For 8 point defects in crystals that contain osmium, the table gives the maximum shift of a host atom and density of states near the Fermi level as calculated with r2SCAN in VASP.

| crystal | crystal structure | defect | max. shift of a host atom (Å) | DOS within 0.4 eV of the Fermi level (states/eV per atom) |
|---|---|---|---|---|
| LaOs4As12 | Im-3 | Os vacancy, cell of 33 atoms | 0.0 | 0.18 |
| OsMo3 | Pm-3n | Os-on-Mo antisite, cell of 32 atoms | 0.0 | 0.91 |
| Ba2LiOsO6 | Fm-3m | Ba vacancy, cell of 39 atoms | 0.1 | 0.43 |
| OsO2 | rutile | O vacancy, cell of 23 atoms | 0.1 | 0.57 |
| OsB2 | Pmmn | B vacancy, cell of 23 atoms | 0.1 | 0.17 |
| TiOsP | P-62m | Os vacancy, cell of 26 atoms | 0.2 | 0.54 |
| OsSe2 | Pa-3 | Se vacancy, cell of 23 atoms | 0.3 | 0.18 |
| Cd3Os4Si3 | C2/m | Si vacancy (next to 2 Cd, 5 Os and 5 Si), cell of 29 atoms | 0.4 | 0.62 |

The table shows no clear relation between maximum shift of a host atom and density of states near the Fermi level.